On the minimum direct gap and electron affinity of films that contain selenium

Using Quantum ESPRESSO with PBE, we computed minimum direct gap and electron affinity for 13 films that contain selenium. The values follow.

```
crystal            crystal structure    film  minimum direct gap (eV)  electron affinity (eV)
PtSnSe(001)                    P2_13   6.4 Å                      0.8                   4.603
LiSbSe2(010)                  P2_1/m  14.4 Å                      0.4                   4.546
Ga4CdAs4Se(11-20)                R3m   6.2 Å                      0.8                   4.514
CdPbSeS(11-20)                  P3m1   4.1 Å                      1.5                   4.377
GeSe2(100)                      Fdd2  12.7 Å                      1.2                   4.256
GaCuSeS(010)                      Cc  11.7 Å                      1.0                   4.224
InCuSeS(010)                      Cc   4.1 Å                      1.3                   4.047
Y2Se2S(11-20)                  P-6m2   4.4 Å                      0.9                   3.970
Cd5SeS4(11-20)                   R3m   4.2 Å                      2.0                   3.921
AlCuSe2(110)                   I-42d   8.0 Å                      1.6                   3.893
ZnCd2Se2S(010)                    Cm   4.2 Å                      2.1                   3.769
Sn4PbSe5(100)                 I4/mmm   4.3 Å                      1.4                   3.518
Na2Au2TeSe(010)                 Amm2   9.3 Å                      2.1                   3.192
```

- With almost equal electron affinities of 3.970 eV and 3.921 eV, Y2Se2S(11-20) and Cd5SeS4(11-20) still differ clearly in minimum direct gap: 0.9 eV against 2.0 eV.
- Where the electron affinity is larger, the minimum direct gap is usually smaller.
- One case against the tendency is CdPbSeS(11-20) versus Y2Se2S(11-20): electron affinity 4.377 eV against 3.970 eV, but minimum direct gap 1.5 eV against 0.9 eV, so the minimum direct gap of CdPbSeS(11-20) is larger.
- Compared with Sn4PbSe5(100), Cd5SeS4(11-20) too has a larger electron affinity (3.921 eV to 3.518 eV) and yet a larger minimum direct gap (2.0 eV to 1.4 eV).